**Comparison of point defects in crystals that contain antimony by maximum gap near the Fermi level, outward shift of the neighbours and defect formation energy**

The table lists the maximum gap near the Fermi level, outward shift of the neighbours and defect formation energy of 8 point defects in crystals that contain antimony, calculated with PBE in VASP.

| crystal | crystal structure | defect | max. gap near the Fermi level (eV) | mean outward shift of neighbours (Å) | defect formation energy (eV) |
|---|---|---|---|---|---|
| AlSb | Cmc2_1 | Sb-on-Al antisite, +1.2% biaxial strain in the (11-20) plane, cell of 32 atoms | 0.40 | 0.27 | 1.739 |
| Al3Ga2Sb5 | Cm | Al-on-Ga antisite (site 2 of 2), cell of 30 atoms | 0.68 | 0.00 | −0.025 |
| AlGaIn2Sb4 | Pmm2 | Sb vacancy (next to 2 Al and 2 In), cell of 31 atoms | 0.22 | −0.08 | 2.583 |
| Sb2Se3 | – | Se vacancy (site 2 of 3), sheet, cell of 29 atoms | 0.57 | −0.13 | 1.312 |
| Al3SbAs2 | Imm2 | Sb-on-Al antisite (next to 3 As and 1 Sb), cell of 30 atoms | 0.40 | 0.27 | 2.054 |
| Bi2Sb2Te3Se3 | – | Te-on-Se antisite (next to 3 Bi and 3 Sb), sheet, cell of 20 atoms | 0.82 | 0.08 | 0.339 |
| Al2SbAs | Cm | As vacancy (site 1 of 2), cell of 31 atoms | 0.29 | −0.19 | 3.611 |
| Bi3SbTe6 | – | Sb-on-Bi antisite (site 1 of 3), sheet, cell of 20 atoms | 0.75 | −0.06 | 0.292 |

The maximum gap near the Fermi level broadly decreases as the defect formation energy increases across the table. The trend does not hold for the Te-on-Se antisite in Bi2Sb2Te3Se3 relative to the Al-on-Ga antisite in Al3Ga2Sb5. The defect formation energy is higher for the Te-on-Se antisite in Bi2Sb2Te3Se3 (0.339 eV) than for the Al-on-Ga antisite in Al3Ga2Sb5 (−0.025 eV), while the maximum gap near the Fermi level is larger for the Te-on-Se antisite in Bi2Sb2Te3Se3 (0.82 eV) than for the Al-on-Ga antisite in Al3Ga2Sb5 (0.68 eV). The As vacancy in Al2SbAs has the highest defect formation energy in the table, at 3.611 eV, and the Al-on-Ga antisite in Al3Ga2Sb5 the lowest, at −0.025 eV. Averaged over the 5 crystals that contain aluminium, the defect formation energy is 1.992 eV, against 0.648 eV for the rest. The defects carry no charge, and their energies assume exchange of atoms with the pure elements.